Listed are 17 films that contain molybdenum together with their work function and density of states near the Fermi level. The numbers come from calculations with r2SCAN, run in VASP 6.6.1. The geometries used here come from an earlier relaxation with PBEsol, not with the method that produced the tabulated values.

| crystal | crystal structure | film | work function (eV) | DOS within 0.2 eV of the Fermi level (states/eV per atom) |
|---|---|---|---|---|
| ReMo2(100) | Fmmm | 7.8 Å | 4.03 | 1.07 |
| W3Mo4(110) | C2/m | 4.3 Å | 4.43 | 0.98 |
| WMo(001) | P2_1/m | 5.1 Å | 4.33 | 0.95 |
| ReWMo(010) | – | 9 Å, Re at the surface | 4.93 | 0.84 |
| Mo2As2O(0001) | R-3m | 12.6 Å | 4.82 | 0.84 |
| CrMo(010) | Cmmm | 12.8 Å | 4.62 | 0.74 |
| Mo2AsP(100) | Pmn2_1 | 8.2 Å | 4.40 | 0.72 |
| TiMoSi(001) | – | 7 Å, Mo at the surface | 4.76 | 0.67 |
| Ta3W2Mo10(0001) | – | 14 Å, W at the surface | 4.15 | 0.64 |
| MoP(11-20) | P6_3/mmc | 4.8 Å | 4.47 | 0.56 |
| BaMo3Te3(0001) | – | 11 Å, Ba at the surface | 3.25 | 0.49 |
| GaMoAs(100) | I4mm | 4.9 Å | 4.70 | 0.48 |
| VMoN2(10-10) | P-3m1 | 4.8 Å | 4.59 | 0.47 |
| TiMoSi4(001) | P2/c | 11.8 Å | 4.84 | 0.43 |
| TaMoN2(10-10) | P-3m1 | 7.4 Å | 4.40 | 0.40 |
| W3Mo2Si10(001) | C2/m | 14.8 Å | 5.09 | 0.35 |
| WMoO5(010) | Amm2 | 5.6 Å | 3.57 | 0.26 |

- The work function spans a range from 3.25 eV for BaMo3Te3(0001) up to 5.09 eV for W3Mo2Si10(001), which mark the smallest and largest values in the set.
- Knowing the work function of a crystal here tells you little about its density of states near the Fermi level, because the two do not track each other in any clear way.
- Averaged over the 3 crystals that contain silicon, the work function is 4.90 eV, compared with 4.33 eV for the rest.
- The work function barely separates WMo(001) from TaMoN2(10-10), 4.33 eV against 4.40 eV, while the density of states near the Fermi level does: 0.95 states/eV per atom for WMo(001) and 0.40 states/eV per atom for TaMoN2(10-10).